Calculated mean nearest-neighbour distance, lattice parameter c and density are tabulated for 10 crystals of space group I-42d that contain selenium. Calculations were done with HSE06 in VASP 6.6.1. The mean atomic mass column is fixed by composition and is not a result of the calculations.

| crystal | mean nearest-neighbour distance (Å) | c (Å) | mean atomic mass (u) | density (g/cm³) |
|---|---|---|---|---|
| MgHgSe2 | 2.600 | 12.19 | 95.71 | 5.713 |
| MgZnSe2 | 2.499 | 11.60 | 61.91 | 4.167 |
| TlCuSe2 | 2.504 | 11.91 | 106.47 | 6.860 |
| NaGaSe2 | 2.533 | 9.83 | 62.66 | 3.890 |
| Ga2GeSe | 2.466 | 11.63 | 72.76 | 5.032 |
| SnSe2 | 2.539 | 10.33 | 92.22 | 4.569 |
| NaAlSe2 | 2.517 | 9.77 | 51.98 | 3.273 |
| InAgSe2 | 2.621 | 11.90 | 95.16 | 5.593 |
| NaInSe2 | 2.667 | 11.00 | 73.94 | 3.992 |
| GaCuSe2 | 2.430 | 11.11 | 72.80 | 5.453 |

The largest lattice parameter c is found for MgHgSe2 (12.19 Å), the smallest for NaAlSe2 (9.77 Å). A tendency is seen: as the lattice parameter c rises, the density mostly rises with it. Compare MgHgSe2 (lattice parameter c 12.19 Å, density 5.713 g/cm³) with TlCuSe2 (lattice parameter c 11.91 Å, density 6.860 g/cm³). MgHgSe2 has the larger lattice parameter c, yet the lower density. The mean lattice parameter c is 10.20 Å for the 3 crystals that contain sodium and 11.52 Å for all others.